For 15 crystals that contain nitrogen I calculated the density and volume per atom with PBE, using the unnamed code, and the following table sets out the results. The mean atomic mass is taken from the formula, so it is not a calculated result like the rest of the table.

| crystal | density (g/cm³) | mean atomic mass (u) | volume per atom (Å³) |
|---|---|---|---|
| ZnSi3N (Pmmm) | 2.92 | 32.7 | 18.6 |
| Mg2Ge2N (P-3m1) | 4.21 | 41.6 | 16.4 |
| Ga4AsN3 (R3m) | 5.75 | 49.5 | 14.3 |
| AlSi2N (P4/mmm) | 2.99 | 24.3 | 13.5 |
| Si3N2 (Pm-3m) | 2.81 | 22.5 | 13.3 |
| Al2InN3 (Imm2) | 4.78 | 35.1 | 12.2 |
| NbAl4N3 (Im-3m) | 4.16 | 30.4 | 12.1 |
| TaZnAl2N4 (P3m1) | 6.20 | 44.5 | 11.9 |
| HfN (P6_3/mmc) | 13.57 | 96.2 | 11.8 |
| LuAlN2 (P4/mmm) | 8.30 | 57.5 | 11.5 |
| B3N2 (P3m1) | 1.82 | 12.1 | 11.0 |
| Zr2Al3N5 (I4/mmm) | 5.29 | 33.3 | 10.5 |
| Ti5SiN6 (P4/mmm) | 5.20 | 29.3 | 9.4 |
| Ni3N4 (Pm-3m) | 6.21 | 33.2 | 8.9 |
| B2N (R-3m) | 2.82 | 11.9 | 7.0 |

At one end of the range in volume per atom stands ZnSi3N with 18.6 Å³, at the other B2N with 7.0 Å³. If there is a connection between volume per atom and mean atomic mass in these crystals, the table does not show it clearly. A near match in volume per atom, 11.9 Å³ for TaZnAl2N4 and 11.8 Å³ for HfN, does not carry over to the mean atomic mass, which is 44.5 u and 96.2 u.